Values of layer spacing, mean nearest-neighbour distance and energy above the bulk in sheets that contain antimony

The following table gives calculated layer spacing, mean nearest-neighbour distance and energy above the bulk for 7 sheets that contain antimony. The calculations used SevenNet-0+D3(BJ) as implemented in SevenNet.

```
crystal	form	layer spacing (Å)	mean nearest-neighbour distance (Å)	energy above the bulk (J/m²)
Sb4Te3Se3	2 layers	9.668	2.882	0.5
BiSbSe3	3 layers	9.432	2.863	0.4
Bi3SbTe6	2 layers	10.171	3.060	0.4
NbSbN2Cl2	2 layers	9.567	2.321	0.3
BiSbTe3	2 layers	10.129	3.045	0.4
BiSbTeSe2	2 layers	9.598	2.899	0.5
BiSbTe2Se	3 layers	9.932	2.978	0.5
```

Among the crystals listed, Bi3SbTe6 has the largest layer spacing, at 10.171 Å, and BiSbSe3 the smallest layer spacing, at 9.432 Å. In most pairs of crystals, the one whose layer spacing is larger also has the larger mean nearest-neighbour distance. One departure from the trend concerns Sb4Te3Se3 and BiSbTeSe2. The layer spacing is 9.668 Å for Sb4Te3Se3 and 9.598 Å for BiSbTeSe2, while the mean nearest-neighbour distance is 2.882 Å and 2.899 Å respectively, so the mean nearest-neighbour distance of Sb4Te3Se3 is smaller. Averaged over the 4 crystals that contain selenium, the layer spacing is 9.658 Å, compared with 9.956 Å for the remaining entries.